Fermi velocity, formation energy and band gap across crystals of space group R3m that contain phosphorus

Here are 7 crystals of space group R3m that contain phosphorus with their Fermi velocity, formation energy and band gap. These values come from PBE calculations run in the unnamed code.

| crystal | mean Fermi velocity (×10⁵ m/s) | formation energy (eV/atom) | band gap (eV) |
|---|---|---|---|
| CdRuSbP | 6.30 | 0.08 | 0.00 |
| ZnRuBiP | 5.80 | 0.07 | 0.00 |
| HgRuBiP | 4.79 | 0.08 | 0.00 |
| MgRuBiP | 4.77 | −0.06 | 0.00 |
| AlGaPN | 4.75 | −0.23 | 0.00 |
| CdRuAsP | 4.14 | 0.06 | 0.00 |
| LaErAsP | 1.22 | −1.51 | 0.00 |

As a rough rule, crystals with a higher formation energy here also tend to have a higher Fermi velocity, though not in every case. For HgRuBiP and ZnRuBiP, the formation energy is 0.08 eV/atom and 0.07 eV/atom, and the Fermi velocity is 4.79 ×10⁵ m/s and 5.80 ×10⁵ m/s. Here the crystal with the higher formation energy has the lower Fermi velocity, against the tendency.